Below you'll find mean nearest-neighbour distance and band gap of 11 single layers that contain germanium, as calculated with PBEsol in CP2K.

| crystal | mean nearest-neighbour distance (Å) | band gap (eV) |
|---|---|---|
| GeBiAsSe4 | 2.733 | 0.000 |
| ZnGeCl6 | 2.345 | 2.428 |
| ZnGeI6 | 2.800 | 0.213 |
| Ge2Sb2S5 | 2.687 | 0.550 |
| GeSe2 | 2.582 | 0.000 |
| GeSe | 2.533 | 0.891 |
| Ge | 2.370 | 0.000 |
| GeSb2Te2Se2 | 2.870 | 0.635 |
| ZnGeBr6 | 2.536 | 1.330 |
| Ge3Bi3SbAs2Se12 | 2.745 | 0.000 |
| Al2Ge2S5 | 2.511 | 0.000 |

For these crystals, knowing the mean nearest-neighbour distance tells you little about the band gap. The 3 crystals that contain zinc have a mean band gap of 1.324 eV, the others one of 0.260 eV.